# Density, volume per atom and formation energy for a set of crystals that contain selenium

We report the density, volume per atom and formation energy of 13 crystals that contain selenium, calculated at the PBEsol level with the unnamed plane-wave code. Mean atomic mass is derived from composition, not from the calculations.

```json
[
  {"crystal": "Li2SeO4", "structure": "P2_1/c", "density (g/cm³)": 2.857, "volume per atom (Å³)": 13.02, "mean atomic mass (u)": 22.41, "formation energy (eV/atom)": -1.4998},
  {"crystal": "NaMgAlSe3", "structure": "C2/c", "density (g/cm³)": 3.643, "volume per atom (Å³)": 23.64, "mean atomic mass (u)": 51.87, "formation energy (eV/atom)": -0.8723},
  {"crystal": "MgMnSeS", "structure": "R3m", "density (g/cm³)": 4.301, "volume per atom (Å³)": 18.37, "mean atomic mass (u)": 47.57, "formation energy (eV/atom)": -0.8339},
  {"crystal": "LiAsSe2", "structure": "C2/m", "density (g/cm³)": 4.847, "volume per atom (Å³)": 20.54, "mean atomic mass (u)": 59.95, "formation energy (eV/atom)": -0.5502},
  {"crystal": "Cd2SeS", "structure": "I-42d", "density (g/cm³)": 5.293, "volume per atom (Å³)": 26.34, "mean atomic mass (u)": 83.96, "formation energy (eV/atom)": -0.6039},
  {"crystal": "GeSb2Se4", "structure": "I-4m2", "density (g/cm³)": 5.906, "volume per atom (Å³)": 25.38, "mean atomic mass (u)": 90.29, "formation energy (eV/atom)": -0.1725},
  {"crystal": "GeSn2TeSe3", "structure": "P1", "density (g/cm³)": 6.026, "volume per atom (Å³)": 26.55, "mean atomic mass (u)": 96.37, "formation energy (eV/atom)": -0.2705},
  {"crystal": "WSeO6", "structure": "Fm-3m", "density (g/cm³)": 6.149, "volume per atom (Å³)": 12.11, "mean atomic mass (u)": 44.85, "formation energy (eV/atom)": -1.1692},
  {"crystal": "BaNiSe3", "structure": "P6_3/mmc", "density (g/cm³)": 6.270, "volume per atom (Å³)": 22.93, "mean atomic mass (u)": 86.59, "formation energy (eV/atom)": -0.8953},
  {"crystal": "Ti5Te2Se2", "structure": "C2/m", "density (g/cm³)": 6.366, "volume per atom (Å³)": 18.91, "mean atomic mass (u)": 72.50, "formation energy (eV/atom)": -0.9526},
  {"crystal": "Bi4Te3Se3", "structure": "Pm", "density (g/cm³)": 7.867, "volume per atom (Å³)": 30.72, "mean atomic mass (u)": 145.56, "formation energy (eV/atom)": -0.2538},
  {"crystal": "HfTa3Se7O", "structure": "Pmm2", "density (g/cm³)": 7.934, "volume per atom (Å³)": 22.50, "mean atomic mass (u)": 107.51, "formation energy (eV/atom)": -0.9172},
  {"crystal": "PtSe", "structure": "P4_2/mmc", "density (g/cm³)": 10.684, "volume per atom (Å³)": 21.30, "mean atomic mass (u)": 137.03, "formation energy (eV/atom)": -0.2588}
]
```

Crystals with a higher mean atomic mass tend to have a larger volume per atom as well. Compared with Cd2SeS, PtSe has a higher mean atomic mass (137.03 u versus 83.96 u) and yet a smaller volume per atom (21.30 Å³ versus 26.34 Å³).